**Computed density and mean nearest-neighbour distance for a set of crystals that contain zirconium**

Values of density and mean nearest-neighbour distance are given for 16 crystals that contain zirconium. They were obtained from CHGNet 0.3.0+D3(BJ) calculations run in the chgnet package. The mean atomic mass is fixed by the formula and does not depend on the calculations.

\begin{tabular}{lrrrr}
\hline
crystal & structure & density (g/cm³) & mean nearest-neighbour distance (Å) & mean atomic mass (u) \\
\hline
ZrTiO4 & I4\_1/a & 5.179 & 1.91 & 33.85 \\
Zr2SiGeO8 & P3 & 2.360 & 1.74 & 34.26 \\
ZrMoO5 & Pm & 4.554 & 1.92 & 38.17 \\
ZrTiCl8 & P2 & 2.822 & 2.33 & 42.27 \\
ZrTiS4 & P-3m1 & 3.613 & 2.49 & 44.56 \\
BaSrZr2O6 & Imm2 & 5.713 & 2.21 & 50.34 \\
Ce2ZrO6 & P-3m1 & 6.825 & 2.26 & 51.94 \\
BaZrO3 & cubic perovskite & 6.062 & 2.29 & 55.31 \\
ZrHfO4 & P2\_1 & 7.864 & 2.09 & 55.62 \\
ZrHfO4 & I4\_1/a & 8.174 & 2.05 & 55.62 \\
ZrBrN & Pmmn & 4.766 & 2.34 & 61.71 \\
Zr2PtSnS8 & C2/m & 5.011 & 2.48 & 62.73 \\
BaZrS3 & Pnma & 4.380 & 2.66 & 64.95 \\
ZrHfS4 & P2\_1/m & 5.598 & 2.56 & 66.33 \\
ZrHf3S8 & C2/m & 5.531 & 2.54 & 73.60 \\
ZrPtSe2S2 & C2/m & 6.912 & 2.48 & 84.73 \\
\hline
\end{tabular}

The mean nearest-neighbour distance ranges from 1.74 Å for Zr2SiGeO8 to 2.66 Å for BaZrS3. A higher mean atomic mass mostly goes with a larger mean nearest-neighbour distance in these crystals. A deviation: ZrHfO4 (I4_1/a) has mean atomic mass 55.62 u and mean nearest-neighbour distance 2.05 Å, while ZrTiCl8 has mean atomic mass 42.27 u and mean nearest-neighbour distance 2.33 Å. Although the mean atomic mass of ZrHfO4 (I4_1/a) is higher, its mean nearest-neighbour distance is smaller. A further exception is ZrHfO4 (P2_1). Its mean atomic mass of 55.62 u is higher than the 44.56 u of ZrTiS4, yet its mean nearest-neighbour distance of 2.09 Å is smaller than the 2.49 Å of ZrTiS4.